## On the electron affinity and minimum direct gap of films that contain mercury

Collected below are the electron affinity and minimum direct gap of 13 films that contain mercury, obtained from HSEsol calculations carried out with VASP. Relaxation of the crystal structures had been carried out with PBEsol before the present calculations.

```
crystal	crystal structure	film	electron affinity (eV)	minimum direct gap (eV)
Cd2HgSeS2(11-20)	P3m1	4.2 Å	3.691	2.62
Zn2Hg2SeS3(11-20)	–	8 Å, Se at the surface	4.061	2.29
Cd3Hg2Ge5N10(11-20)	–	8 Å, Hg at the surface	5.101	0.92
MgHgTeSe(11-20)	P3m1	4.4 Å	3.538	2.87
ZnHgSe2(100)	–	11 Å, Se at the surface	4.411	1.66
Zn3Hg3Te2Se4(100)	–	11 Å, Te at the surface	4.168	1.17
ZnHg2Te2Se(100)	Imm2	4.4 Å	3.605	2.01
Hg5Te4Se(010)	Cm	9.1 Å	4.266	1.22
CdHgSeS(11-20)	R3m	8.5 Å	4.423	1.82
CdHgTeSe(11-20)	R3m	4.5 Å	3.514	2.34
Hg2TeSe(110)	Pmc2_1	3.9 Å	4.079	1.56
HgTe(110)	zinc blende	13.8 Å	4.479	0.82
ZnHgS2(11-20)	P3m1	7.9 Å	4.106	2.48
```

The table shows a general tendency for the electron affinity to decrease with increasing minimum direct gap, even if individual crystals depart from it. A comparison of CdHgSeS(11-20) with Zn3Hg3Te2Se4(100) runs the other way. With 1.82 eV against 1.17 eV, the minimum direct gap of CdHgSeS(11-20) is larger, while its electron affinity, 4.423 eV against 4.168 eV, is larger. The minimum direct gap ranges from 0.82 eV for HgTe(110) to 2.87 eV for MgHgTeSe(11-20). The 4 crystals that contain sulfur have a mean minimum direct gap of 2.30 eV, compared with 1.62 eV for the rest.